**Results for crystals that contain oxygen: density and net spin moment per atom**

This table holds calculated density and net spin moment per atom for 10 crystals that contain oxygen. The calculations used PBEsol and were run in VASP 6.6.1.

```
crystal,density (g/cm³),net moment per atom (μB)
Lu2AlFeO6 (I4/m),8.6,0.31
AlGaRu4O8 (F-43m),7.1,0.15
HfTiFeNiO6 (R3),6.8,0.60
TiTaNbVO8 (Pm),6.3,0.19
TiCu2SnO6 (R3),6.1,0.20
Sr2NiMoO6 (Fm-3m),5.9,0.20
Cr2FeO4 (spinel),5.2,0.28
SrCaFe2O4 (P4/mmm),5.2,0.73
NbVCr2O8 (Pmmm),5.2,0.50
TiFe2O5 (Cmcm),4.4,0.00
```

The net spin moment per atom ranges from 0.00 μB for TiFe2O5 to 0.73 μB for SrCaFe2O4. For these crystals, the density and the net spin moment per atom appear unrelated.